Results for crystals that contain sulfur: refractive index at 193 nm and volume per atom

Below you will find refractive index at 193 nm and volume per atom of 19 crystals that contain sulfur. The numbers come from r2SCAN calculations run in VASP. Keep in mind that the mean atomic mass is taken from the formula rather than calculated.

\begin{tabular}{lrrrr}
\hline
crystal & structure & mean atomic mass (u) & refractive index at 193 nm & volume per atom (Å³) \\
\hline
Zn3Be2TeS4 & R3m & 47.00 & 2.957 & 19.14 \\
AlCuS2 & P1 & 38.66 & 2.876 & 18.39 \\
Na3Al2AgB2S8 & C2 & 31.81 & 2.617 & 19.15 \\
ZnCuS2 & P3m1 & 48.26 & 2.553 & 18.43 \\
Cu2ZnSnS4 & Ama2 & 54.93 & 2.476 & 19.98 \\
Na2AlBS4 & I-4 & 26.50 & 2.462 & 19.44 \\
NaAl2Ag3B2S8 & C2 & 42.42 & 2.414 & 18.89 \\
LaSO & Cmce & 62.32 & 2.278 & 19.50 \\
Cu2GeS3 & Cc & 49.32 & 2.277 & 18.26 \\
Ag2HgSnSe2S2 & Amm2 & 94.64 & 2.142 & 26.33 \\
AlGaTeSeS & Cc & 67.07 & 2.094 & 27.39 \\
Cu2HgGeTeS3 & Cm & 78.01 & 2.080 & 21.93 \\
Ga2TeSeS & Cc & 75.62 & 1.992 & 27.52 \\
TlCuS2 & P-4m2 & 83.01 & 1.969 & 22.30 \\
Cu2HgGeTe3S & Cm & 101.90 & 1.771 & 26.31 \\
MgSn2SeS2 & I4/mmm & 67.47 & 1.691 & 23.91 \\
HgS & P6\_3/mmc & 116.33 & 1.569 & 26.10 \\
Ag4TeSeS4 & Cm & 76.63 & 1.377 & 19.94 \\
Ag4TeSe3S2 & Cm & 86.01 & 1.267 & 20.92 \\
\hline
\end{tabular}

Sorting by mean atomic mass mostly sorts by refractive index at 193 nm in reverse: crystals with a higher mean atomic mass generally show a lower refractive index at 193 nm. Ag2HgSnSe2S2 and MgSn2SeS2 are a case where it does not hold. Ag2HgSnSe2S2 has 94.64 u for mean atomic mass and MgSn2SeS2 has 67.47 u, yet the refractive index at 193 nm of Ag2HgSnSe2S2 is higher, at 2.142 against 1.691. Zn3Be2TeS4 and Na2AlBS4 do not follow the trend either. The mean atomic mass of Zn3Be2TeS4 is higher (47.00 u versus 26.50 u), while its refractive index at 193 nm is higher (2.957 versus 2.462 for Na2AlBS4). The highest refractive index at 193 nm in the table belongs to Zn3Be2TeS4, at 2.957, and the lowest to Ag4TeSe3S2, at 1.267. For Cu2HgGeTeS3 and Ag4TeSeS4 the mean atomic mass is almost equal (78.01 u vs. 76.63 u), whereas the refractive index at 193 nm is clearly different (2.080 vs. 1.377).